Crystals of space group Pm that contain oxygen: calculated mean nearest-neighbour distance, density and band gap

We calculated the mean nearest-neighbour distance, density and band gap of 11 crystals of space group Pm that contain oxygen at the PBE level with Quantum ESPRESSO 7.5. The values are listed in the table below. Calculations at the PBE level generally underestimate band gaps relative to experiment.

| crystal | mean nearest-neighbour distance (Å) | density (g/cm³) | band gap (eV) |
|---|---|---|---|
| Mg3Hg5O8 | 2.09 | 7.935 | 0.0 |
| Mg3Cd5O8 | 2.08 | 5.275 | 0.6 |
| ZnCd2CuO4 | 2.04 | 6.078 | 0.0 |
| Mg3Zn5O8 | 1.99 | 4.466 | 1.6 |
| AlGaIn2O6 | 1.97 | 6.058 | 1.6 |
| SiGePb2O8 | 1.94 | 7.641 | 0.2 |
| TaNb3O10 | 1.86 | 4.146 | 2.6 |
| SrPbS2O6 | 1.77 | 5.021 | 3.6 |
| LiAgCO3 | 1.54 | 3.858 | 1.5 |
| KAgH2O2 | 1.48 | 3.484 | 1.1 |
| NaAgH2O2 | 1.45 | 3.973 | 0.0 |

Across the table, the density is highest for Mg3Hg5O8 (7.935 g/cm³) and lowest for KAgH2O2 (3.484 g/cm³). Crystals with a higher density generally also have a larger mean nearest-neighbour distance, although the trend is not without exceptions. SiGePb2O8 and Mg3Cd5O8 provide a counterexample. The density of SiGePb2O8 is higher (7.641 g/cm³ against 5.275 g/cm³), but the mean nearest-neighbour distance of SiGePb2O8 is smaller (1.94 Å against 2.08 Å). In the series Mg3Zn5O8 4.466 g/cm³, Mg3Cd5O8 5.275 g/cm³, Mg3Hg5O8 7.935 g/cm³, only one element is replaced by the next heavier member of its group, and the density grows with every substitution. Averaged over the 3 crystals that contain silver, the density is 3.772 g/cm³. For the other crystals the average is 5.827 g/cm³.